Calculated maximum shift of a host atom, outward shift of the neighbours and gap between filled and empty levels for point defects in crystals that contain sulfur

Listed below are 9 point defects in crystals that contain sulfur. Their maximum shift of a host atom, outward shift of the neighbours and gap between filled and empty levels were calculated in VASP with rev-vdW-DF2.

```
crystal	crystal structure	defect	max. shift of a host atom (Å)	mean outward shift of neighbours (Å)	gap between filled and empty levels (eV)
GaInS2	P6_3mc	In-on-Ga antisite, cell of 32 atoms	0.20	0.137	0.904
PtSnS4	P3m1	S-on-Pt antisite, cell of 24 atoms	0.11	0.083	0.080
WSeS	P-6m2	S-on-W antisite (next to 6 S), cell of 24 atoms	0.07	0.043	0.199
Mo4Se7S	P3m1	Se vacancy (site 1 of 7), cell of 35 atoms	0.05	-0.024	0.326
MoSeS	P-6m2	Mo-on-S antisite, cell of 24 atoms	0.08	-0.056	0.068
Pb2SeS	P4/nmm	S vacancy, cell of 31 atoms	0.36	-0.072	0.000
Mo2Te2SeS	P3m1	Mo-on-Te antisite (site 1 of 2), cell of 24 atoms	0.10	-0.080	0.069
PtSnSe2S2	P3m1	S-on-Sn antisite, cell of 24 atoms	0.10	-0.096	0.438
HfSnS4	P3m1	Sn vacancy, cell of 23 atoms	1.31	-0.259	0.647
```

Gap between filled and empty levels is largest for the In-on-Ga antisite in GaInS2 (0.904 eV) and smallest for the S vacancy in Pb2SeS (0.000 eV). In this table, gap between filled and empty levels does not follow maximum shift of a host atom in any clear way. Averaged over the 6 crystals that contain selenium, gap between filled and empty levels is 0.183 eV. The remaining crystals average 0.544 eV.